I used GPAW with r2SCAN to calculate the band gap and formation energy of 14 crystals of space group C2. The table collects the results. Unlike the other columns, the mean atomic mass comes from the formula, not from the calculations.

| crystal | mean atomic mass (u) | band gap (eV) | formation energy (eV/atom) |
|---|---|---|---|
| CaMgHN | 19.85 | 2.7 | −0.7922 |
| Cd2Sn2Bi3Sb | 151.37 | 0.0 | 0.0105 |
| Cd2HgTeSeS | 110.67 | 0.4 | −0.5464 |
| Al2In4B2Sb3As5 | 79.67 | 0.2 | −0.1135 |
| Zr3HfSe4S4 | 74.69 | 0.5 | −1.5651 |
| In5Sb2As3 | 104.24 | 0.0 | −0.3305 |
| Ti4AlSi4Ge3 | 45.72 | 0.0 | −0.4333 |
| ZrHfTi2Nb2N6 | 52.94 | 0.0 | −1.6519 |
| Hf2Si3Ge | 85.64 | 0.0 | −0.4575 |
| TiNbSi2Ge2 | 57.03 | 0.0 | −0.4255 |
| Al3Mo3SiGe2 | 60.24 | 0.0 | −0.3186 |
| Ti2TaNbV2N6 | 46.29 | 0.0 | −1.3788 |
| AuPdSn4Bi4 | 161.41 | 0.0 | −0.0124 |
| Pd5Pt3Mo4 | 125.10 | 0.0 | −0.2112 |

Where the formation energy is higher, the mean atomic mass tends to be higher too. I note Ti4AlSi4Ge3 and Zr3HfSe4S4 as one departure from the rule. The formation energy of Ti4AlSi4Ge3 (−0.4333 eV/atom) is higher than that of Zr3HfSe4S4 (−1.5651 eV/atom), and still its mean atomic mass, 45.72 u, is lower than 74.69 u.